### Point defects in crystals that contain silicon: computed outward shift of the neighbours and defect formation energy

Listed below are the outward shift of the neighbours and defect formation energy of 13 point defects in crystals that contain silicon. The values were calculated with MACE at the MACE-MPA-0+D3(BJ) level.

\begin{tabular}{lrrrr}
\hline
crystal & crystal structure & defect & mean outward shift of neighbours (Å) & defect formation energy (eV) \\
\hline
Si2GeN4 & Pm & Ge vacancy (site 2 of 2), cell of 41 atoms & 0.0 & 9.219 \\
MgZnSi2O6 & R3 & O vacancy (next to 2 Si and 1 Zn), cell of 39 atoms & -0.1 & 6.459 \\
Mg3In2SiO8 & Cm & O vacancy (site 6 of 8), cell of 27 atoms & 0.3 & 5.442 \\
Zr2SiGeO8 & Cmm2 & O vacancy (site 3 of 4), cell of 23 atoms & -0.1 & 4.836 \\
Si5GeN8 & Pm & N vacancy (site 2 of 8), cell of 27 atoms & -0.1 & 4.766 \\
Mg4SiGeO8 & P3m1 & Si-on-Mg antisite (site 1 of 2), cell of 28 atoms & 0.0 & 4.684 \\
SnSiO4 & Cmmm & O vacancy (3-fold site), +0.8\% biaxial strain in the (001) plane, cell of 23 atoms & -0.1 & 4.578 \\
Hf2SiGeO8 & I-4 & O vacancy (next to 1 Ge), cell of 23 atoms & -0.3 & 4.402 \\
SiO2 & I4\_1/amd & O vacancy, cell of 29 atoms & 0.0 & 3.721 \\
Si4SnC5 & P3m1 & C vacancy (site 4 of 5), cell of 29 atoms & -0.1 & 3.279 \\
SiGe4SnN8 & R3m & N vacancy (next to 2 Ge, 1 Si and 1 Sn), cell of 27 atoms & 0.0 & 2.615 \\
SiC & P6\_3mc & C vacancy (site 2 of 2), cell of 31 atoms & -0.1 & 2.596 \\
Ge2SiN4 & Cc & Ge-on-Si antisite, cell of 28 atoms & 0.1 & 2.307 \\
\hline
\end{tabular}

A clear connection between defect formation energy and outward shift of the neighbours cannot be established from these data.